# Computed minimum optical phonon frequency, lattice parameter a and maximum zone-centre phonon frequency without LO shift for a set of crystals of space group R3m that contain phosphorus

For 17 crystals of space group R3m that contain phosphorus, the minimum optical phonon frequency, lattice parameter a and maximum zone-centre phonon frequency without LO shift given below were obtained from PET-OMAD-S+D3(BJ) calculations performed with UPET.

| crystal | min. optical phonon at Γ (cm⁻¹) | a (Å) | max. phonon at Γ, no LO shift (cm⁻¹) |
|---|---|---|---|
| GaAlP2 | 81.5 | 3.8232 | 447.5 |
| Ga3In2P5 | 40.0 | 3.9292 | 378.4 |
| SiPbP2 | 47.9 | 3.6826 | 521.0 |
| Ga5In2P7 | 33.9 | 3.8916 | 386.6 |
| Al4In3As4P3 | 31.4 | 4.0329 | 390.8 |
| WPBr | 166.4 | 3.1708 | 398.4 |
| Ga2AsP | 59.1 | 3.8836 | 359.3 |
| Al2AsP | 75.3 | 3.9065 | 427.2 |
| AlIn4Sb3P2 | 21.2 | 4.2910 | 341.7 |
| AlInAsP | 57.9 | 4.0282 | 394.7 |
| AlGa3P4 | 59.2 | 3.8159 | 453.4 |
| AsPTe2Se | 65.1 | 3.8159 | 301.3 |
| Al2Ga3As2P3 | 45.6 | 3.8796 | 456.4 |
| In2AsP | 44.0 | 4.1876 | 316.3 |
| Al5As2P3 | 50.9 | 3.8923 | 467.2 |
| Al4InP5 | 46.7 | 3.8880 | 474.6 |
| Zn2PBr | 43.4 | 3.9405 | 371.3 |

Among the crystals considered, AlIn4Sb3P2 has the largest lattice parameter a (4.2910 Å) and WPBr the smallest (3.1708 Å). In general, a larger lattice parameter a is accompanied by a lower minimum optical phonon frequency. One departure from the trend involves Al2AsP and SiPbP2: Al2AsP has the larger lattice parameter a of the two (3.9065 Å versus 3.6826 Å) but the higher minimum optical phonon frequency (75.3 cm⁻¹ versus 47.9 cm⁻¹).

The present calculations give no indication of whether every crystal considered can be synthesised. Some exist only as hypothetical structures.